The values of band gaps shown here for 15 crystals that contain oxygen come from RPBE calculations carried out in GPAW. Structures were not relaxed in these runs but taken from a prior relaxation with PBE. Unlike the other columns, the mean atomic mass comes straight from the formula rather than from the calculations.

| crystal | structure | band gap (eV) | mean atomic mass (u) |
|---|---|---|---|
| ZnCdPb4O6 | Cm | 1.550 | 91.88 |
| LaLu2BiO6 | Pm | 3.127 | 79.38 |
| TaFePb2O6 | Fm-3m | 0.417 | 74.72 |
| CsHf2AlS5O | Amm2 | 1.121 | 69.32 |
| BaSrZrPbO6 | Pmmm | 1.463 | 61.94 |
| LaCuO2 | P3m1 | 0.000 | 58.61 |
| ZrWO4 | Pc | 0.000 | 56.51 |
| Sr2ScTaO6 | P4/mmm | 1.429 | 49.71 |
| Zr2HfGeO8 | P-42m | 3.877 | 46.80 |
| La3TiAl2O9 | P-3m1 | 0.000 | 44.17 |
| Na2TaNbO6 | P4/mmm | 1.949 | 41.58 |
| ZnO | P4_2/mnm | 0.843 | 40.69 |
| YGa3O6 | R3 | 2.736 | 39.41 |
| SrTiO3 | R3m | 2.197 | 36.70 |
| Al2GaInO6 | R3 | 3.052 | 33.45 |

Knowing the band gap of a crystal in this table tells one little about its mean atomic mass.